For 10 films with (110) faces, the mean nearest-neighbour distance and surface energy given below were calculated with PET-OMat-S using UPET 0.3.1.

```
crystal	crystal structure	film	mean nearest-neighbour distance (Å)	surface energy (J/m²)
ZnSe(110)	zinc blende	12.2 Å	2.44	0.306
Ca(110)	fcc	17.4 Å	3.86	0.467
MgV2O6(110)	C2/m	13.0 Å	1.76	0.524
MgAu(110)	CsCl type	13.8 Å	2.83	0.803
Y2Sc3N5(110)	I4/mmm	9.4 Å	2.24	0.937
CoN(110)	zinc blende	6.0 Å	1.78	1.132
BeAlB(110)	half-Heusler	3.5 Å	2.03	1.672
TaVRu2(110)	P4/mmm	8.3 Å	2.58	2.591
Co2NiMo2(110)	I4/mmm	7.4 Å	2.43	2.594
V2MnFe(110)	P4/mmm	6.0 Å	2.42	2.724
```

Among these crystals the mean nearest-neighbour distance is largest for Ca(110) (3.86 Å) and smallest for MgV2O6(110) (1.76 Å). Surface energy and mean nearest-neighbour distance are not clearly related in these crystals.